Here are 9 crystals of space group I4/mmm. The columns show band gap on the k-point mesh and maximum atomic spin moment. These are calculated values. The method is r2SCAN, and the program is VASP 6.6.1. The crystal structures were relaxed beforehand with PBE+U. Gaps under 0.1 eV are given as zero. The mean atomic mass comes straight from the chemical formula. It is not part of the calculations. Not all of these crystals may be possible to make. Calculations of this kind cannot tell. Some are known only on paper.

```
crystal      gap on the k-point mesh (eV)  max. spin moment of an atom (μB)  mean atomic mass (u)
K3Mn2F7                               3.3                               4.6                  30.0
Ba2MnIrO6                             0.0                               4.3                  61.8
RbK2Fe2F7                             1.3                               3.7                  34.0
Ba2CrWO6                              0.0                               3.6                  60.6
SrCa2Mn2O6                            0.9                               3.4                  34.0
Rb2NaCoF6                             1.1                               3.2                  36.7
Co2OF2                                1.6                               2.6                  34.4
Li2Ni3O3F2                            2.3                               1.6                  27.6
La2V3Tl2O10                           0.0                               1.0                  58.8
```

The mean atomic mass and the band gap on the k-point mesh tend to move in opposite directions. A higher mean atomic mass usually comes with a smaller band gap on the k-point mesh. An exception is Co2OF2 compared with SrCa2Mn2O6. Its mean atomic mass is higher: 34.4 u versus 34.0 u. Its band gap on the k-point mesh is larger: 1.6 eV versus 0.9 eV. Group the crystals by whether they contain fluorine. The 5 that do average 1.9 eV in band gap on the k-point mesh. The others average 0.2 eV.